# Calculated volume per atom, density and band gap for crystals of three elements

The volume per atom, density and band gap of 13 crystals of three elements follow. They were calculated with VASP 6.6.1, using rSCAN. The mean atomic mass is not a calculated result. It follows from the formula.

```
crystal  structure  volume per atom (Å³)  density (g/cm³)  mean atomic mass (u)  band gap (eV)
WMoN2     P6_3/mmc                  9.99             12.8                    77           0.00
ZrSnO3        P4mm                 14.39              6.0                    52           1.57
MgAl2O4     spinel                  9.36              3.6                    20           6.25
Nb3MoN4      P-6m2                 10.46              8.5                    54           0.00
TiSO5         Pnma                 13.63              2.8                    23           2.56
YZn2Cu     Heusler                 16.93              6.9                    71           0.00
MnBiO4        Cmcm                 11.58              7.8                    55           0.00
Al2NiRh    Heusler                 12.60              7.1                    54           0.00
NaMgAs      P4/nmm                 22.70              3.0                    41           1.65
Ga3InN4       P3m1                 12.41              6.4                    48           1.08
ZnSnN2        P3m1                 13.59              6.5                    53           0.00
AgSbTe2       R-3m                 28.39              7.1                   121           0.00
LiGaTe2      I-42d                 30.09              4.6                    83           2.05
```

There is a negative tendency. Where the density is higher, the band gap is mostly smaller. Not every pair fits. For MgAl2O4 the density is 3.6 g/cm³ and the band gap is 6.25 eV. For TiSO5 they are 2.8 g/cm³ and 2.56 eV. The band gap of MgAl2O4 is larger, although its density is higher. Crystals that contain nitrogen: 4 entries, mean density 8.6 g/cm³. All others: mean density 5.4 g/cm³.